### Crystals that contain rubidium: calculated band gaps

For 9 crystals that contain rubidium, the band gaps were calculated in VASP 6.6.1 at the r2SCAN+D4 level and are listed below. Before these calculations, all structures were relaxed using PBEsol. The column for mean atomic mass follows from each formula and is not an output of the calculations.

\begin{tabular}{lrrr}
\hline
crystal & structure & mean atomic mass (u) & band gap (eV) \\
\hline
RbC8 & P6/mmm & 20.2 & 0.00 \\
Rb3Sb & P6\_3/mmc & 94.5 & 0.47 \\
RbBiS2 & R-3m & 89.6 & 1.71 \\
RbGaO2 & Fd-3m & 46.8 & 3.34 \\
RbNaCO3 & P3m1 & 28.1 & 3.50 \\
Rb2AlGaO4 & F-43m & 41.5 & 3.82 \\
RbAlO2 & Fd-3m & 36.1 & 4.22 \\
RbI & CsCl type & 106.2 & 4.31 \\
RbClO4 & P4\_2/nmc & 30.8 & 6.29 \\
\hline
\end{tabular}

At the top of the band gap range sits RbClO4 with 6.29 eV. At the bottom is RbC8 with 0.00 eV. Sorting by mean atomic mass does not bring the band gaps into any recognisable pattern. Averaged over the 5 crystals that contain oxygen, the band gap is 4.23 eV, against 1.62 eV for the rest.